Calculated mean nearest-neighbour distance, formation energy and longitudinal speed of sound of crystals that contain arsenic

The following table gives the calculated mean nearest-neighbour distance, formation energy and longitudinal speed of sound for each of 9 crystals that contain arsenic. All values were obtained with MACE-MPA-0 in MACE.

\begin{tabular}{lrrrr}
\hline
crystal & structure & mean nearest-neighbour distance (Å) & formation energy (eV/atom) & longitudinal speed of sound (km/s) \\
\hline
Fe6Ni2AsP3 & Pm & 2.2297 & -0.371 & 5.334 \\
Al4GaAs5 & Cm & 2.4763 & -0.461 & 5.710 \\
La4AsN3 & Pm-3m & 2.7822 & -1.123 & 5.129 \\
Al2GaIn3Sb3As3 & Pmm2 & 2.6101 & -0.208 & 4.020 \\
In3AsP2 & P3m1 & 2.5975 & -0.232 & 4.486 \\
MgGeAsP & I2\_12\_12\_1 & 2.4335 & -0.288 & 5.130 \\
Ga3In2As5 & C2 & 2.5333 & -0.295 & 4.160 \\
ZrHf3AsC3 & Pmmm & 2.3481 & -0.795 & 5.819 \\
AlB2AsP2 & P3m1 & 2.0263 & -0.136 & 6.972 \\
\hline
\end{tabular}

A general tendency may be observed here: the larger the mean nearest-neighbour distance, the lower, as a rule, the longitudinal speed of sound. The tendency does not hold in every case. Compare La4AsN3 and Ga3In2As5: the former has the larger mean nearest-neighbour distance (2.7822 Å against 2.5333 Å), but its longitudinal speed of sound is higher (5.129 km/s against 4.160 km/s). The longitudinal speed of sound ranges from 4.020 km/s for Al2GaIn3Sb3As3 to 6.972 km/s for AlB2AsP2. For the 3 crystals that contain indium, the mean longitudinal speed of sound amounts to 4.222 km/s, compared with 5.682 km/s for the remainder of the table.